Films with (111) faces: calculated maximum atomic spin moment, work function and surface energy

We begin with a table of 10 films with (111) faces. It shows the maximum atomic spin moment, work function and surface energy of each crystal, calculated in GPAW 26.7.0 with PBE.

```
crystal	crystal structure	film	max. spin moment of an atom (μB)	work function (eV)	surface energy (J/m²)
VPt3(111)	Cu3Au type	4.5 Å	0.19	5.44	1.6
FeSi2(111)	fluorite	6.2 Å	0.00	5.06	1.3
Ni(111)	fcc	10.2 Å	0.72	5.06	1.9
Co(111)	fcc	10.1 Å	1.79	5.02	2.1
Co3Cu(111)	Cu3Au type	6.1 Å	1.82	4.96	1.8
Fe3Ni(111)	Cu3Au type	8.3 Å	2.72	4.83	2.1
Fe3Si(111)	Cu3Au type	4.1 Å	2.27	4.79	1.9
Ag2Ru(111)	antifluorite	7.2 Å	1.78	4.74	0.8
CeB6(111)	Pm-3m	9.5 Å	0.58	4.00	1.5
Fe(111)	bcc	12.2 Å	2.79	3.91	2.8
```

Broadly speaking, the surface energy increases with the maximum atomic spin moment in this set, so that a larger maximum atomic spin moment generally means a higher surface energy. The trend does not hold for Ag2Ru(111) and VPt3(111). Although the maximum atomic spin moment of Ag2Ru(111) is larger (1.78 μB compared with 0.19 μB), its surface energy of 0.8 J/m² is lower than the 1.6 J/m² of VPt3(111). Although Co(111) and Ag2Ru(111) have almost equal maximum atomic spin moment, 1.79 μB and 1.78 μB, their values of surface energy are clearly different, 2.1 J/m² and 0.8 J/m². Of the crystals in the table, Fe(111) has the largest maximum atomic spin moment, 2.79 μB, and FeSi2(111) has the smallest, 0.00 μB.